Table of Grüneisen parameter, mean nearest-neighbour distance, elastic constant C44 and Debye temperature, crystals that contain ruthenium

For 15 crystals that contain ruthenium, Grüneisen parameter, mean nearest-neighbour distance, elastic constant C44 and Debye temperature were calculated with PBEsol, using VASP 6.6.1. The results are tabulated below.

```
crystal      structure  Grüneisen parameter at 300 K  mean nearest-neighbour distance (Å)  C44 (GPa)  elastic Debye temperature (K)
LaRu2P2         I4/mmm                          1.05                               2.4950      65.25                         399.21
RuSi             P2_13                          1.42                               2.3794     144.02                         515.84
YRu2Si2         I4/mmm                          1.43                               2.5150      75.68                         448.23
RuWSi     half-Heusler                          1.47                               2.5003     107.82                         373.41
RuS2              Pa-3                          1.50                               2.2416     104.30                         619.29
RuMoSi    half-Heusler                          1.50                               2.4917     100.11                         426.44
YRu2Ge2         I4/mmm                          1.54                               2.5752      57.09                         350.44
ScRu         CsCl type                          1.68                               2.7441      47.74                         365.99
LuRu         CsCl type                          1.69                               2.8488      51.93                         273.87
TiAlRhRu          P4mm                          1.78                               2.5939     104.57                         498.61
RhRu             P-3m1                          2.10                               2.6114     111.90                         488.60
NiRu              R-3m                          2.25                               2.5565     138.58                         522.06
Ga2CoRu         P4/mmm                          2.29                               2.5122     115.06                         449.45
CoRuSi2         P4/mmm                          2.47                               2.4339      78.74                         503.21
AgRu3           P4/mmm                          2.61                               2.6429     137.89                         427.04
```

A higher elastic constant C44 generally goes with a higher Debye temperature, though not in every case. AgRu3 and RuS2 go against this tendency. AgRu3 has the higher elastic constant C44 (137.89 GPa against 104.30 GPa), yet its Debye temperature is lower: 427.04 K against 619.29 K. At the top of the Debye temperature range is RuS2 with 619.29 K. At the bottom is LuRu with 273.87 K.